### Table of band gap, electron affinity and ionisation energy for sheets that contain selenium

The following values of band gap, electron affinity and ionisation energy for 18 sheets that contain selenium are calculated, not measured. The calculations used PBE as implemented in GPAW. The crystal structures were relaxed beforehand with PBE+D3(BJ).

| crystal | form | band gap (eV) | electron affinity (eV) | ionisation energy (eV) |
|---|---|---|---|---|
| W2TeSe3 | 2 layers | 1.02 | 3.4 | 4.44 |
| InSe | 2 layers | 1.11 | 4.3 | 5.42 |
| ZrHf3Se8 | 2 layers | 0.35 | 5.1 | 5.45 |
| ZrHf3Se4S4 | single layer | 0.59 | 5.1 | 5.72 |
| HfPt3Se8 | single layer | 0.61 | 4.5 | 5.13 |
| BiSbSe2I2 | 2 layers | 1.40 | 4.6 | 6.04 |
| Sb2Se3 | single layer | 0.85 | 4.1 | 4.97 |
| WSe2 | 2 layers | 1.27 | 3.7 | 4.93 |
| Bi2Te2Se | 2 layers | 0.48 | 4.6 | 5.05 |
| BiSbSe3 | single layer | 0.72 | 4.9 | 5.66 |
| MoSe2 | 5 layers | 0.82 | 4.1 | 4.93 |
| PtSe2 | 2 layers | 0.21 | 4.6 | 4.80 |
| BiSbTeSe2 | single layer | 0.91 | 4.7 | 5.57 |
| PtSnSe4 | single layer | 0.89 | 4.5 | 5.39 |
| ZrHfSe2S2 | 2 layers | 0.54 | 5.2 | 5.71 |
| Sc2CdSe4 | parallel, Se over a deeper Se | 1.28 | 4.1 | 5.42 |
| TiSeS | single layer | 0.47 | 5.7 | 6.16 |
| HfTiSe2S2 | single layer | 0.00 | 5.4 | 5.47 |

In terms of electron affinity, TiSeS comes top with 5.7 eV and W2TeSe3 bottom with 3.4 eV. There is a broad tendency for the ionisation energy and the electron affinity to rise together, with some exceptions. Compare Sc2CdSe4 and PtSe2: the ionisation energy is higher for Sc2CdSe4 (5.42 eV as opposed to 4.80 eV), yet the electron affinity of Sc2CdSe4 is smaller, at 4.1 eV against 4.6 eV. A similar ionisation energy does not guarantee a similar electron affinity: Sc2CdSe4 and HfTiSe2S2 have an ionisation energy of 5.42 eV and 5.47 eV, but an electron affinity of 4.1 eV and 5.4 eV. Crystals that contain sulfur, of which there are 4, have a mean electron affinity of 5.3 eV. The rest average 4.4 eV.